**Point defects in crystals that contain oxygen and their calculated defect formation energy and maximum gap near the Fermi level**

For 11 point defects in crystals that contain oxygen, the defect formation energy and maximum gap near the Fermi level were calculated with PBE, using VASP 6.6.1. The results are given in the table below.

```
crystal,crystal structure,defect,defect formation energy (eV),max. gap near the Fermi level (eV)
Ca2Pt3O8,R-3m,"Cu interstitial, cell of 27 atoms",1.995,0.684
ZrSO,P4/nmm,"H interstitial, cell of 49 atoms",2.003,0.817
Lu2TaNbSi4O16,P-4m2,"O vacancy (site 2 of 4), cell of 23 atoms",5.222,1.154
MgZn3O4,Pm-3m,"Zn vacancy, cell of 31 atoms",3.605,1.188
BiVO4,Pbcn,"Bi-on-V antisite, cell of 48 atoms",6.845,1.883
SiGeO4,Cmmm,"O vacancy (next to 2 Ge and 1 Si), cell of 23 atoms",4.378,1.984
BaSrTi2O6,R3m,"Sr interstitial, cell of 31 atoms",4.418,2.154
ZrHf2TiO8,Pmm2,"O vacancy (site 8 of 8), cell of 23 atoms",6.357,2.358
Al2GaInO6,R3,"In-on-Al antisite (site 2 of 2), cell of 40 atoms",4.174,2.902
Si3SnO8,Immm,"Si vacancy (6-fold site), cell of 35 atoms",12.993,3.204
MgO,wurtzite,"O interstitial, cell of 37 atoms",6.751,3.215
```

- The maximum gap near the Fermi level is largest for the O interstitial in MgO, at 3.215 eV, and smallest for the Cu interstitial in Ca2Pt3O8, at 0.684 eV.
- As a general tendency, the maximum gap near the Fermi level is larger where the defect formation energy is higher.
- An exception is found in the Bi-on-V antisite in BiVO4 and the In-on-Al antisite in Al2GaInO6: although the defect formation energy of the Bi-on-V antisite in BiVO4 is higher (6.845 eV against 4.174 eV), its maximum gap near the Fermi level is smaller than that of the In-on-Al antisite in Al2GaInO6 (1.883 eV against 2.902 eV).
- Although the defect formation energy of the Bi-on-V antisite in BiVO4 (6.845 eV) is close to that of the O interstitial in MgO (6.751 eV), their maximum gap near the Fermi level differs clearly: 1.883 eV against 3.215 eV.

Only neutral defects are treated here, and the energies assume that atoms are exchanged with the pure elements.